# Minimum direct gaps of crystals of space group P4/nmm

Calculations with HSE06@PBE in GPAW 26.7.0 give the minimum direct gaps of 10 crystals of space group P4/nmm, collected in the table below. These values rest on structures that had already been relaxed with a different method, rev-vdW-DF2. No calculation was needed for the mean atomic mass, which the formula determines.

| crystal | minimum direct gap (eV) | mean atomic mass (u) |
|---|---|---|
| Pb2TeSe | 0.692 | 155.24 |
| SnPbO2 | 2.390 | 89.48 |
| GePbO2 | 2.404 | 77.96 |
| ZnGeO2 | 3.028 | 42.50 |
| BaSnO2 | 3.216 | 72.01 |
| BaGeBr4 | 3.392 | 88.26 |
| BaGeCl4 | 3.965 | 58.63 |
| BaSnF4 | 4.431 | 55.34 |
| BaGeF4 | 5.156 | 47.66 |
| LiHO | 5.964 | 7.98 |

Where the minimum direct gap is larger, the mean atomic mass is mostly lower. Not every pair fits. With a minimum direct gap of 3.965 eV, BaGeCl4 is ahead of ZnGeO2 at 3.028 eV, but its mean atomic mass of 58.63 u is higher than the 42.50 u of ZnGeO2.